Crystals that contain titanium: product of resistivity and mean free path, mean nearest-neighbour distance, basal-plane Drude plasma energy and electron–phonon coupling constant

In this section I turn to 13 crystals that contain titanium. Their product of resistivity and mean free path, mean nearest-neighbour distance, basal-plane Drude plasma energy and electron–phonon coupling constant, as listed below, come from calculations with PBEsol that I carried out in the unnamed code.

```
crystal     structure  resistivity × mean free path (×10⁻¹⁶ Ω m²)  mean nearest-neighbour distance (Å)  basal-plane Drude plasma energy (eV)  electron–phonon coupling λ
Zr2Ti2SiGe       P4mm                                        15.7                                2.610                                   3.6                        0.47
ZrTiC2           R-3m                                        27.5                                2.222                                   3.3                        0.19
TiCuAgRu        I-4m2                                        27.4                                2.548                                   2.4                        0.18
TiTaC2           R-3m                                         9.4                                2.179                                   6.1                        0.49
TiIr3          I4/mmm                                         8.7                                2.712                                   5.1                        0.47
TiAl3Ni2       P4/mmm                                        11.9                                2.530                                   4.6                        0.25
HfTi2CN2         P3m1                                         9.0                                2.151                                   6.1                        0.62
TiWGe4         P4/mmm                                        14.7                                2.707                                   4.9                        0.30
TiWGe2           P4mm                                        11.7                                2.667                                   5.8                        0.47
Ti2SiN            R3m                                        13.5                                2.207                                   5.7                        0.22
HfTiSi2        P4/mmm                                        36.2                                2.590                                   2.3                        0.30
Ti2RuMo        P4/mmm                                         6.8                                2.662                                   6.9                        0.41
ZrTiGe2          R-3m                                        39.0                                2.607                                   2.1                        0.22
```

Looking down the table, I see that the crystals with a larger product of resistivity and mean free path mostly show a smaller electron–phonon coupling constant. Consider Zr2Ti2SiGe and TiAl3Ni2. The product of resistivity and mean free path is 15.7 ×10⁻¹⁶ Ω m² for Zr2Ti2SiGe and 11.9 ×10⁻¹⁶ Ω m² for TiAl3Ni2, so Zr2Ti2SiGe has the larger product of resistivity and mean free path. Its electron–phonon coupling constant, however, is larger: 0.47, as against 0.25. I find TiAl3Ni2 and TiWGe2 almost equal in product of resistivity and mean free path (11.9 ×10⁻¹⁶ Ω m² and 11.7 ×10⁻¹⁶ Ω m²), yet far apart in electron–phonon coupling constant (0.25 and 0.47). The electron–phonon coupling constant ranges from 0.18 for TiCuAgRu to 0.62 for HfTi2CN2.